## Point defects in crystals that contain zirconium: gap between filled and empty levels and maximum atomic spin moment

Table entries give the gap between filled and empty levels and maximum atomic spin moment for 17 point defects in crystals that contain zirconium. These values come from HSE06 calculations carried out in VASP. Before these calculations, all structures were relaxed with PBEsol.

| crystal | crystal structure | defect | gap between filled and empty levels (eV) | max. spin moment of an atom (μB) |
|---|---|---|---|---|
| ZrHfTiGeO8 | Pm | 6.25% N | 2.4 | 0.570 |
| Zr2HfTiO8 | C222 | 25% V | 3.1 | 0.982 |
| ZrHfSi2O8 | I-4 | Si vacancy (site 2 of 2), cell of 23 atoms | 2.6 | 0.693 |
| ZrTiPb2O6 | P4mm | middle pair of Cl dopants, cell of 30 atoms | 0.7 | 0.826 |
| ZrHfO4 | C2/m | Zr vacancy, cell of 35 atoms | 0.9 | 0.648 |
| Zr3Si3N8 | R3 | N vacancy (next to 3 Si), cell of 27 atoms | 0.0 | 0.080 |
| BaZrO3 | cubic perovskite | 8.33% P | 0.6 | 0.333 |
| Sr2ZrTiO6 | I4/m | 16.7% F | 1.3 | 0.830 |
| BaZrS3 | Pnma | 4.17% Cl | 0.0 | 0.170 |
| ZrTi2Pb3O9 | Pmm2 | 5.56% N | 0.0 | 0.537 |
| ZrS2 | – | Zr vacancy, sheet, cell of 35 atoms | 2.0 | 0.368 |
| Ba2ZrTiO6 | P4mm | O vacancy (next to 2 Zr), cell of 29 atoms | 0.3 | 0.002 |
| ZrO2 | P4_2/nmc | Ga-doped, cell of 24 atoms | 0.0 | 0.135 |
| ZrSiC2 | P3m1 | N-doped, cell of 48 atoms | 0.0 | 0.058 |
| ZrTiO4 | Pmc2_1 | Ti vacancy, cell of 23 atoms | 2.0 | 0.933 |
| ZrHf2TiO8 | C2/m | Hf vacancy, cell of 35 atoms | 0.7 | 0.602 |
| ZrHfGe2O8 | I-4 | Bi-doped, cell of 24 atoms | 0.9 | 0.158 |

Crystals with a larger maximum atomic spin moment tend to have a larger gap between filled and empty levels as well. The tendency does not hold for ZrTiPb2O6 (middle pair of Cl dopants) and the Zr vacancy in ZrS2. Of the two, ZrTiPb2O6 (middle pair of Cl dopants) has the larger maximum atomic spin moment, at 0.826 μB compared with 0.368 μB. Its gap between filled and empty levels, however, is smaller: 0.7 eV compared with 2.0 eV. The mean maximum atomic spin moment is 0.558 μB for the 13 crystals that contain oxygen. It is 0.169 μB for all other crystals in the table.